Formation energy and volume per atom of crystals that contain germanium from calculation

The following table gives formation energy and volume per atom for 11 crystals that contain germanium. The values were obtained with PBEsol, as implemented in VASP 6.6.1.

| crystal | formation energy (eV/atom) | volume per atom (Å³) |
|---|---|---|
| GePb (P-3m1) | 0.28 | 31.52 |
| Ge7Sn3 (R3m) | 0.05 | 26.29 |
| Si3GeSn2P8 (Pm) | 0.04 | 23.69 |
| Si14GeSn (Cm) | 0.05 | 20.94 |
| Fe2GeS4 (spinel) | -0.43 | 15.80 |
| PdPt3SiGe3 (Pm) | -0.55 | 15.78 |
| NiPtGe2 (Pmn2_1) | -0.43 | 14.77 |
| TaWSi2Ge2 (P4mm) | -0.30 | 14.62 |
| Ru3MoGe4 (R3) | -0.26 | 14.33 |
| Ca6GeO8 (Fm-3m) | -2.83 | 13.74 |
| Hf3Si2GeSn2O16 (Pmm2) | -2.61 | 10.81 |

As a tendency, the volume per atom is larger for the crystals with a higher formation energy. The tendency fails for Ru3MoGe4 and PdPt3SiGe3. Although Ru3MoGe4 has the higher formation energy, -0.26 eV/atom against -0.55 eV/atom, its volume per atom of 14.33 Å³ is smaller than the 15.78 Å³ of PdPt3SiGe3. GePb shows the largest volume per atom in the table, 31.52 Å³, while Hf3Si2GeSn2O16 shows the smallest, 10.81 Å³.